We compute the elastic constant C12 and elastic constant C13 of 8 crystals of four elements with PET-MAD-S 1.6, using UPET, and collect the results in the table below.

```
crystal      structure  C12 (GPa)  C13 (GPa)
AlGaBN3           P3m1     194.02        109
ZnCdSi2As4         I-4      49.16         49
HgPbSeS            R3m      57.16         42
Al3GaInP5          R3m      47.23         38
MgZn4Cd3Se8       P3m1      38.82         35
AlGa2In3P6        P3m1      51.12         35
LaCuPCl            R3m      25.29         28
Li4CuAgP2          R3m      47.45         19
```

A higher elastic constant C13 mostly goes with a higher elastic constant C12 in this set. One exception is MgZn4Cd3Se8: its elastic constant C13 is higher than that of Li4CuAgP2 (35 GPa against 19 GPa), yet its elastic constant C12 is lower (38.82 GPa against 47.45 GPa). The elastic constant C13 ranges from 19 GPa for Li4CuAgP2 to 109 GPa for AlGaBN3.